Here you find 9 films with (110) faces with their electron affinity, ionisation energy and minimum direct gap, all calculated with HSE06 using VASP. All calculations start from structures relaxed with another method, PBE.

```
crystal       crystal structure    film  electron affinity (eV)  ionisation energy (eV)  minimum direct gap (eV)
BeS(110)            zinc blende  12.1 Å                    3.45                    7.16                     4.41
SiO2(110)                C222_1  13.2 Å                    4.41                    7.60                     3.19
GeSe2(110)                I-42d  12.8 Å                    4.43                    6.81                     2.39
AlAs(110)           zinc blende  16.2 Å                    4.07                    5.80                     2.31
HgTe(110)           zinc blende   4.7 Å                    3.61                    5.53                     1.92
PbSe(110)             rock salt  17.6 Å                    3.70                    5.06                     1.35
AlP(110)            zinc blende   5.8 Å                    4.98                    6.07                     1.26
Ga2BiSb(110)              I-42d   8.9 Å                    3.76                    4.56                     0.93
InAs(110)           zinc blende  17.5 Å                    4.31                    5.20                     0.89
```

A larger minimum direct gap tends to come with a higher ionisation energy here, although the pattern is not strict. There are exceptions, such as HgTe(110) and AlP(110): HgTe(110) has the larger minimum direct gap (1.92 eV against 1.26 eV), yet its ionisation energy is lower (5.53 eV against 6.07 eV).